**Calculated volume per atom, maximum zone-centre phonon frequency without LO shift, minimum optical phonon frequency and lattice parameter c of crystals of the NiAs type**

The table below lists the volume per atom, maximum zone-centre phonon frequency without LO shift, minimum optical phonon frequency and lattice parameter c of 10 crystals of the NiAs type, which I calculated with r2SCAN in VASP 6.6.1.

<table>
<tr><th>crystal</th><th>volume per atom (Å³)</th><th>max. phonon at Γ, no LO shift (cm⁻¹)</th><th>min. optical phonon at Γ (cm⁻¹)</th><th>c (Å)</th></tr>
<tr><td>RhB</td><td>10.1</td><td>563.54</td><td>210.06</td><td>4.13</td></tr>
<tr><td>VS</td><td>13.3</td><td>398.79</td><td>190.40</td><td>6.07</td></tr>
<tr><td>NiS</td><td>13.1</td><td>293.88</td><td>96.61</td><td>5.21</td></tr>
<tr><td>NiAs</td><td>14.1</td><td>285.02</td><td>118.29</td><td>5.02</td></tr>
<tr><td>NiSb</td><td>17.1</td><td>257.11</td><td>131.58</td><td>5.13</td></tr>
<tr><td>PbS</td><td>26.7</td><td>240.86</td><td>−73.68</td><td>7.31</td></tr>
<tr><td>NiBi</td><td>19.3</td><td>209.90</td><td>93.00</td><td>5.24</td></tr>
<tr><td>AgSn</td><td>23.2</td><td>183.49</td><td>71.38</td><td>5.57</td></tr>
<tr><td>PtBi</td><td>23.0</td><td>165.61</td><td>67.77</td><td>5.54</td></tr>
<tr><td>InSn</td><td>29.0</td><td>122.62</td><td>74.51</td><td>6.51</td></tr>
</table>

I find the largest lattice parameter c for PbS, at 7.31 Å, and the smallest for RhB, at 4.13 Å. Where the lattice parameter c is larger, the volume per atom is mostly larger as well. Compare VS and NiBi. The lattice parameter c is 6.07 Å for VS and 5.24 Å for NiBi, the volume per atom 13.3 Å³ and 19.3 Å³. Here the crystal with the larger lattice parameter c has the smaller volume per atom, contrary to the trend. Going down the group in the series NiAs 5.02 Å, NiSb 5.13 Å, NiBi 5.24 Å, the lattice parameter c rises at every step. In this table I list imaginary phonon frequencies as negative numbers. A negative entry therefore tells us that the structure is not stable in this form.